## Results for crystals that contain palladium: maximum atomic spin moments

Listed below are the maximum atomic spin moments of 7 crystals that contain palladium, as calculated with PBEsol using FLEUR. The mean atomic mass is given for reference and is derived from the chemical formula alone.

| crystal | mean atomic mass (u) | max. spin moment of an atom (μB) |
|---|---|---|
| NiPdPt (P3m1) | 120.1 | 0.87 |
| Fe6Co5Pd (Pmmm) | 61.3 | 2.78 |
| Co3Pd2RuSi3 (Amm2) | 63.9 | 0.83 |
| Mn2CoPdGe2 (P-6m2) | 70.1 | 2.81 |
| Co5Pd (P4/mmm) | 66.8 | 1.75 |
| Fe2Pd (C2/m) | 72.7 | 2.17 |
| Co3Ni2Pd (P3m1) | 66.8 | 1.81 |

No clear relation between the mean atomic mass and the maximum atomic spin moment is apparent in this table.